**Table of volume per atom and formation energy for crystals of space group Fm-3m**

Using VASP 6.6.1 and PBE, we calculated the volume per atom and formation energy for 9 crystals of space group Fm-3m, and the table shows the results. Mean atomic masses need no calculations of this kind, since the formula fixes them. Expect slightly low densities here, since PBE usually gives volumes a little larger than measured. Calculations like these cannot tell us whether all of these crystals can actually be made, and some of them exist only on paper.

```
crystal     volume per atom (Å³)  mean atomic mass (u)  formation energy (eV/atom)
Sr2NbInO6                  14.04                  47.9                       -2.59
NaZr2BiO6                  14.23                  51.0                       -2.43
Rb2YAuCl6                  31.10                  67.0                       -1.71
K2TeBr6                    36.54                  76.1                       -1.11
Mn6Ni16P7                  11.36                  51.2                       -0.42
Cs3As                      45.57                 118.4                       -0.21
Zr6Zn16Fe7                 15.40                  68.4                       -0.10
Er6Mn23C                   14.36                  76.0                        0.00
Ti3Ta                      17.38                  81.1                        0.10
```

A higher mean atomic mass mostly comes with a larger volume per atom. The trend does not hold for Er6Mn23C and Rb2YAuCl6. With 76.0 u against 67.0 u, Er6Mn23C is the one whose mean atomic mass is higher, but its volume per atom is smaller (14.36 Å³ against 31.10 Å³). Although the mean atomic mass of K2TeBr6 (76.1 u) is close to that of Er6Mn23C (76.0 u), the two differ clearly in volume per atom: 36.54 Å³ for K2TeBr6, 14.36 Å³ for Er6Mn23C.